Crystals that contain oxygen: band gap and density

This data set lists the band gap and density of 14 crystals that contain oxygen. All values were calculated with PBEsol in GPAW 26.7.0.

```
crystal,structure,band gap (eV),density (g/cm³)
CoPdSeO,R3m,0.000,7.83
Ba2TaBiO6,R-3,2.409,8.08
Fe3TeO6,R3,0.000,5.95
Ba2TiNbO6,P4/mmm,0.000,6.48
HfGeSn2O8,Immm,1.425,7.35
CrCdO2,P2_1/m,0.000,5.79
SnSiO4,I4_1md,2.382,5.81
SrNiTeO,Cmcm,0.000,5.83
Mg3ZnO4,P3m1,2.142,3.53
ZnSiO3,Pnma,3.730,5.62
SrHfAl2O6,I-42m,3.175,6.81
Hf3O,P312,0.000,13.60
MgZn7O8,Fm-3m,1.056,6.55
Zn2CdO3,P3m1,0.000,6.16
```

At 13.60 g/cm³, the density of Hf3O is the highest in the table, whereas that of Mg3ZnO4, at 3.53 g/cm³, is the lowest. Within this table, band gap and density show no clear relationship. The mean density is 9.25 g/cm³ for the 3 crystals that contain hafnium and 6.15 g/cm³ for those that do not.